Here are 10 crystals that contain copper with their maximum zone-centre phonon frequency without LO shift, volume per atom and minimum optical phonon frequency, all calculated with PBEsol in GPAW.

| crystal | structure | max. phonon at Γ, no LO shift (cm⁻¹) | volume per atom (Å³) | min. optical phonon at Γ (cm⁻¹) |
|---|---|---|---|---|
| Al4CuRu | P4/mmm | 316 | 16.435 | 126.99 |
| Al3Cu | P4/mmm | 292 | 14.754 | 97.66 |
| CuIr | P3m1 | 253 | 13.016 | 83.55 |
| Cu5Pt3 | R-3m | 255 | 13.052 | 68.73 |
| In2Cu2SeS3 | C2 | 312 | 21.586 | 65.43 |
| Ga2Cu2Se3S | C2 | 332 | 20.879 | 63.71 |
| Cu4ICl3 | P-43m | 236 | 20.558 | 36.11 |
| InCuSeS | P3m1 | 277 | 22.604 | 35.61 |
| In2CuSbS2 | I-4m2 | 285 | 24.857 | 32.03 |
| CuAgCl2 | P3m1 | 268 | 21.429 | 21.97 |

I see a tendency for the volume per atom to be smaller in crystals whose minimum optical phonon frequency is higher. Al4CuRu and CuIr go against this: Al4CuRu has the higher minimum optical phonon frequency (126.99 cm⁻¹ against 83.55 cm⁻¹), yet its volume per atom is larger, 16.435 Å³ against 13.016 Å³.